**Crystals of space group P3m1 that contain selenium: band gap and effective hole mass**

Here we have 7 crystals of space group P3m1 that contain selenium, and for each one the table lists the band gap and effective hole mass, which we calculated with PBEsol in GPAW. We took the structures as relaxed with r2SCAN and then ran the calculations on them.

```
crystal      band gap (eV)  hole mass (mₑ)
Cd2PbSe3              0.82             0.9
BePb2SeS2             0.55             0.6
Zn2BeSeS2             1.87             0.4
BeCd2SeS2             0.81             0.3
BeCd2Se3              0.79             0.3
MgCd3Te2Se2           0.43             0.2
Zn2TeSe               0.44             0.2
```

If you sort by band gap, you'll see that the effective hole mass mostly goes up along with it, so a larger band gap tends to come with a larger effective hole mass. Not every crystal fits, though. BeCd2SeS2 has a band gap of 0.81 eV against 0.55 eV for BePb2SeS2, but its effective hole mass, at 0.3 mₑ, is smaller than the 0.6 mₑ of BePb2SeS2.